## Maximum zone-centre phonon frequency without LO shift, shear modulus and elastic constant C33 of crystals that contain aluminium

We calculated the maximum zone-centre phonon frequency without LO shift, shear modulus and elastic constant C33 of 13 crystals that contain aluminium with MACE-MPA-0, running the calculations in MACE. The table gathers the results.

| crystal | max. phonon at Γ, no LO shift (cm⁻¹) | shear modulus (GPa) | C33 (GPa) |
|---|---|---|---|
| Zn2Al3GaO8 (R-3m) | 699 | 90.4 | 353 |
| AlInO3 (R32) | 655 | 86.4 | 277 |
| Al6Ni5Rh (P4/mmm) | 359 | 77.1 | 236 |
| Al5CoNi4 (P4/m) | 344 | 76.1 | 228 |
| Al2CoNi (P3m1) | 351 | 57.9 | 293 |
| NbAl2Pt (I-4m2) | 316 | 57.7 | 271 |
| Sc2Al4FeGe2 (I4/mmm) | 364 | 56.0 | 172 |
| AlInCdO4 (R3m) | 635 | 42.1 | 273 |
| Al2NiAg (R3m) | 306 | 34.3 | 201 |
| AlInHgO4 (R3m) | 616 | 33.4 | 270 |
| Al2In5Sb7 (R3m) | 285 | 18.5 | 80 |
| Al2CuAgTe4 (I-42m) | 295 | 17.1 | 62 |
| AlIn2AuSb4 (P-4m2) | 274 | 13.7 | 53 |

In this table, elastic constant C33 and maximum zone-centre phonon frequency without LO shift tend to move in the same direction, with a higher elastic constant C33 in most cases pairing with a higher maximum zone-centre phonon frequency without LO shift. NbAl2Pt and Sc2Al4FeGe2 run against this tendency. NbAl2Pt has the higher elastic constant C33 of the two (271 GPa and 172 GPa), while its maximum zone-centre phonon frequency without LO shift is lower (316 cm⁻¹ and 364 cm⁻¹).